Poisson's ratio, lattice parameter a and c-axis lattice thermal conductivity at 300 K of crystals of space group P3m1 that contain phosphorus

For 7 crystals of space group P3m1 that contain phosphorus, the table gives Poisson's ratio, lattice parameter a and c-axis lattice thermal conductivity at 300 K. The values come from PBEsol calculations that I run in VASP.

| crystal | Poisson's ratio | a (Å) | c-axis lattice thermal conductivity at 300 K (W/(m K)) |
|---|---|---|---|
| B2PN | 0.165 | 2.876 | 57.4 |
| AlGa2P3 | 0.254 | 3.854 | 40.1 |
| GaIn2P3 | 0.279 | 4.053 | 31.4 |
| Ga2InP3 | 0.261 | 3.945 | 30.2 |
| Ga2InAsP2 | 0.261 | 4.000 | 25.6 |
| AlGa2As2P | 0.253 | 3.957 | 25.6 |
| Al2GaSbP2 | 0.267 | 4.016 | 12.8 |

As a rule, though not a strict one, a crystal with a higher Poisson's ratio also has a larger lattice parameter a. AlGa2P3 and AlGa2As2P go against this: AlGa2P3 has the higher Poisson's ratio (0.254 against 0.253), yet its lattice parameter a is smaller, 3.854 Å against 3.957 Å.